Calculated values of longitudinal speed of sound, transverse speed of sound and density of states near the Fermi level for 7 crystals of four elements follow. Method: PBEsol, program: unnamed code.

| crystal | structure | longitudinal speed of sound (km/s) | transverse speed of sound (km/s) | DOS within 0.2 eV of the Fermi level (states/eV per atom) |
|---|---|---|---|---|
| Sc2Zn4FeGe2 | I4/mmm | 5.11 | 2.828 | 0.44 |
| AlNiCuIr | Pmmm | 5.34 | 2.679 | 0.43 |
| Al5RhWMo | P4/mmm | 5.94 | 3.052 | 0.72 |
| Hf2TiMoN4 | I4/mmm | 6.80 | 3.751 | 0.56 |
| Ti6AlSnC2 | Fm-3m | 7.22 | 3.965 | 0.70 |
| TiNbPC | P4/mmm | 8.12 | 4.725 | 0.49 |
| Ti3NbCN3 | P4mm | 9.55 | 5.648 | 0.38 |

Of all entries, Ti3NbCN3 reaches the highest transverse speed of sound (5.648 km/s), while AlNiCuIr has the lowest (2.679 km/s). As a rule, the entries with higher transverse speeds of sound also show higher longitudinal speeds of sound. Sc2Zn4FeGe2 and AlNiCuIr go against this: Sc2Zn4FeGe2 has the higher transverse speed of sound (2.828 km/s against 2.679 km/s), yet its longitudinal speed of sound is lower, 5.11 km/s against 5.34 km/s.